Below are calculated mean nearest-neighbour distance, Poisson's ratio, density and shear modulus for 10 crystals that contain tin. Method: MACE-MPA-0, program: MACE 0.3.16.

```
crystal                    mean nearest-neighbour distance (Å)  Poisson's ratio  density (g/cm³)  shear modulus (GPa)
Ga4CdSnO8 (F-43m)                                        2.075             0.42             6.13                20.41
SnPb2Te4 (Ama2)                                          2.927             0.37             6.57                 4.26
CoAuSn8 (C222)                                           2.720             0.36             8.26                17.54
MgSn5O6 (Cm)                                             2.142             0.36             5.27                12.98
Mg2SiSnP4 (C2)                                           2.381             0.34             2.87                27.44
Ni7Cu4PdSn4 (Pmmm)                                       2.626             0.32             9.47                58.51
Si2GeSn (P-4m2)                                          2.483             0.31             4.19                29.95
MgSnO3 (cubic perovskite)                                2.178             0.29             4.87                81.13
KLaSn2O6 (Fm-3m)                                         2.216             0.25             6.20                86.15
SnS2 (Fd-3m)                                             2.594             0.24             4.24                26.40
```

The Poisson's ratio runs from 0.24 for SnS2 up to 0.42 for Ga4CdSnO8. As a rule, though with exceptions, the Poisson's ratio is lower where the shear modulus is higher. Ni7Cu4PdSn4 and SnS2 go against this. Ni7Cu4PdSn4 has the higher shear modulus of the two (58.51 GPa against 26.40 GPa), yet its Poisson's ratio is higher: 0.32 against 0.24.